Each row of the table is one of 10 crystals of 5 elements, and the columns give the band gap, effective hole mass and effective electron mass. All values come from calculations with PBEsol, run in GPAW.

```
crystal,structure,band gap (eV),hole mass (mₑ),electron mass (mₑ)
Mg2Cd6Te3Se4S,Cm,0.687,0.3,0.09
Rb2Zr2Au2PN3,Fmm2,0.563,0.3,0.27
Zn4SiGeSn2N8,P1,1.217,0.4,0.15
Mg2ZnCdSeS3,Cm,1.979,0.5,0.19
Zn2Cu4SiGeS8,C2,0.896,0.5,0.19
Ti4PdPt3SiSn3,R3m,0.760,0.8,1.32
Y4Hf2TiSnO14,C2/m,2.989,1.1,1.38
BaSrHfTiO6,F-43m,2.471,1.2,0.60
HfSi2Ge4SnO16,C2/m,2.127,1.5,0.30
ZrSi2GeN4O2,P1,3.305,1.5,1.38
```

Of all crystals in the table, ZrSi2GeN4O2 has the largest band gap (3.305 eV) and Rb2Zr2Au2PN3 the smallest (0.563 eV). In most cases, a crystal whose band gap is larger also has an effective hole mass that is larger, although there are exceptions. Not every pair follows the trend. Zn4SiGeSn2N8, whose band gap is larger than that of Ti4PdPt3SiSn3 (1.217 eV versus 0.760 eV), has an effective hole mass of 0.4 mₑ, which is smaller than the 0.8 mₑ found for Ti4PdPt3SiSn3. Averaged over the 4 crystals that contain oxygen, the band gap is 2.723 eV. For the remaining crystals the mean is 1.017 eV. The band gaps from PBEsol usually come out smaller than measured band gaps.